## Basal-plane lattice thermal conductivities at 300 K for crystals of space group I-4

The table holds calculated basal-plane lattice thermal conductivities at 300 K. It covers 8 crystals of space group I-4. The method is PET-OMAD-S, and the program is UPET. Mean atomic masses were not calculated by the method. They are taken from the formula.

| crystal | basal-plane lattice thermal conductivity at 300 K (W/(m K)) | mean atomic mass (u) |
|---|---|---|
| ZnCu2PbS4 | 6.0 | 66.0 |
| ZnCu2SiS4 | 7.7 | 43.6 |
| ZnCu2GeS4 | 9.6 | 49.2 |
| LiSiBO4 | 21.9 | 15.7 |
| GaInB2N4 | 35.6 | 32.8 |
| Si9C | 58.6 | 26.5 |
| MgGa2GeN4 | 72.6 | 36.6 |
| MgAl2GeN4 | 82.6 | 25.9 |

A higher basal-plane lattice thermal conductivity at 300 K tends to go with a lower mean atomic mass. Compare MgGa2GeN4 with LiSiBO4. The basal-plane lattice thermal conductivity at 300 K of MgGa2GeN4, 72.6 W/(m K), is higher than the 21.9 W/(m K) of LiSiBO4. The mean atomic mass of MgGa2GeN4, 36.6 u, is higher than the 15.7 u of LiSiBO4. This goes against the tendency.

The basal-plane lattice thermal conductivity at 300 K ranges from 6.0 W/(m K) for ZnCu2PbS4 to 82.6 W/(m K) for MgAl2GeN4. For the 3 crystals that contain sulfur, the basal-plane lattice thermal conductivity at 300 K averages 7.8 W/(m K). For all others it averages 54.3 W/(m K).